Distance to the site's neighbours, density of states near the Fermi level and change in volume per atom in point defects in crystals that contain selenium

For 6 point defects in crystals that contain selenium, we calculated the distance to the site's neighbours, density of states near the Fermi level and change in volume per atom with PBE+D3(BJ), using VASP. The results are collected in the table that follows.

| crystal | crystal structure | defect | mean distance to neighbours (Å) | DOS within 0.4 eV of the Fermi level (states/eV per atom) | change in volume (%) |
|---|---|---|---|---|---|
| VWSe2S2 | P3m1 | Bi-doped, cell of 24 atoms | 2.7046 | 0.5 | 5.3 |
| Hf2TeSe3 | P3m1 | Cl-doped, cell of 24 atoms | 2.7133 | 0.5 | -0.5 |
| NbSe2 | CdI2 type | 25% Bi | 2.8100 | 0.4 | 11.2 |
| VMoSe2S2 | P3m1 | Cr-doped, cell of 24 atoms | 2.3849 | 0.3 | -1.2 |
| NbWSe2S2 | P3m1 | 12.5% Cl | 2.5387 | 0.3 | -0.5 |
| Pt2SnSe6 | P-3m1 | As-doped, cell of 36 atoms | 2.6841 | 0.2 | -1.4 |

Crystals with a higher density of states near the Fermi level tend to have a larger change in volume per atom as well. One exception is Cl-doped Hf2TeSe3. Its density of states near the Fermi level of 0.5 states/eV per atom is higher than the 0.4 states/eV per atom of NbSe2 with 25% Bi, but its change in volume per atom, at -0.5 %, is smaller than that of NbSe2 with 25% Bi, at 11.2 %.